## How crystals of space group P-4m2 compare in band gaps

What follows are the calculated band gaps of 6 crystals of space group P-4m2. The method was HSE03, and the program was VASP 6.6.1. A separate method, PBE+D3(BJ), was used to relax the structures first. The mean atomic mass needs no simulation. Each formula determines it. Whether all of these crystals can be made is a question these calculations leave open. Some exist only on paper.

| crystal | mean atomic mass (u) | band gap (eV) |
|---|---|---|
| CuAuBr2 | 105.1 | 1.2 |
| Bi2SI2O | 120.0 | 1.7 |
| Bi2SBr2O | 104.3 | 1.8 |
| Bi2SCl2O | 89.5 | 1.9 |
| CuAgBr2 | 82.8 | 1.9 |
| LiCuBr2 | 57.6 | 3.3 |

- Of all the crystals here, LiCuBr2 has the largest band gap, at 3.3 eV. CuAuBr2 has the smallest, at 1.2 eV.
- In most cases, the crystals with the larger band gap show the lower mean atomic mass.
- Compare Bi2SI2O with CuAuBr2. The band gap is 1.7 eV for Bi2SI2O and 1.2 eV for CuAuBr2. The mean atomic mass is 120.0 u for Bi2SI2O and 105.1 u for CuAuBr2. So Bi2SI2O has the larger band gap but the higher mean atomic mass.
- Moving one element down its group yields the series Bi2SCl2O 1.9 eV, Bi2SBr2O 1.8 eV, Bi2SI2O 1.7 eV. The band gap goes down every time.